**Crystals of four elements: band gap and effective electron mass**

In this experiment 11 crystals of four elements were calculated with mBJ in VASP, and their band gap and effective electron mass are set out below. The crystal structures had been relaxed beforehand with PBE. Mean atomic masses were obtained from the formulae rather than computed.

```
crystal,structure,band gap (eV),electron mass (mₑ),mean atomic mass (u)
TiSiN2O,Cc,3.017,4.7,24
MgZr2ZnO6,R3,5.242,1.6,37
SiSnN2O,Cc,3.527,0.5,38
ScGaCu2O4,P-3m1,1.231,0.6,38
SrSc2HfO6,P4/mmm,2.704,0.9,45
Na2CaIN,P4/mmm,1.354,0.3,45
NaLaSn2O6,I-42m,3.295,0.4,50
BaSrZr2O6,Amm2,4.189,0.6,50
BaSrHf2O6,I-42m,5.292,0.7,68
Mg2Zn2TeSe3,Fmm2,2.841,0.2,68
ZnCdHgSe3,P3m1,1.051,0.1,103
```

No crystal in the table exceeds TiSiN2O in effective electron mass (4.7 mₑ), and none falls below ZnCdHgSe3 (0.1 mₑ). The mean atomic mass and the effective electron mass broadly run against each other: crystals whose mean atomic mass is higher mostly have a smaller effective electron mass. BaSrHf2O6 and Na2CaIN do not fit the pattern. With 68 u, BaSrHf2O6 has a higher mean atomic mass than Na2CaIN with 45 u, yet the effective electron mass of BaSrHf2O6 (0.7 mₑ) is larger than that of Na2CaIN (0.3 mₑ). The 3 crystals that contain nitrogen have a mean effective electron mass of 1.8 mₑ, the remainder one of 0.6 mₑ.